What follows are the calculated work function and density of states near the Fermi level of 13 films that contain aluminium. The method was PBE, and the program was VASP 6.6.1. A separate method, PBEsol, was used to relax the structures first.

| crystal | crystal structure | film | work function (eV) | DOS within 0.2 eV of the Fermi level (states/eV per atom) |
|---|---|---|---|---|
| TiAlRu2(110) | Heusler | 4.3 Å | 4.595 | 1.11 |
| Y4AlNi3(001) | – | 11 Å, Al at the surface | 3.477 | 1.00 |
| AlFe(110) | CsCl type | 10.1 Å | 4.557 | 0.99 |
| LuAlNiRe(110) | F-43m | 6.7 Å | 3.820 | 0.98 |
| AlRu(110) | CsCl type | 10.5 Å | 4.720 | 0.94 |
| AlGaNiRu(110) | P4mm | 4.2 Å | 4.732 | 0.82 |
| TiAlCoCu(110) | P4mm | 6.0 Å | 4.200 | 0.64 |
| Al2Ni3Pt(110) | – | 12 Å, Pt at the surface | 5.138 | 0.61 |
| TaAl(110) | P4/mmm | 11.9 Å | 4.147 | 0.55 |
| Al2NiAg(11-20) | R-3m | 5.6 Å | 4.244 | 0.55 |
| AlMoB(001) | Cmcm | 10.8 Å | 4.311 | 0.41 |
| AlAu2(001) | I4/mmm | 17.5 Å | 4.844 | 0.25 |
| Al5Sb2P3(110) | – | 10 Å, Sb at the surface | 4.319 | 0.09 |

At the top of the density of states near the Fermi level scale sits TiAlRu2(110), with 1.11 states/eV per atom. At the bottom sits Al5Sb2P3(110), with 0.09 states/eV per atom. Sorting the crystals by density of states near the Fermi level does not sort them by work function in any recognisable way. The 3 crystals that contain ruthenium have a mean density of states near the Fermi level of 0.96 states/eV per atom. The others average 0.61 states/eV per atom.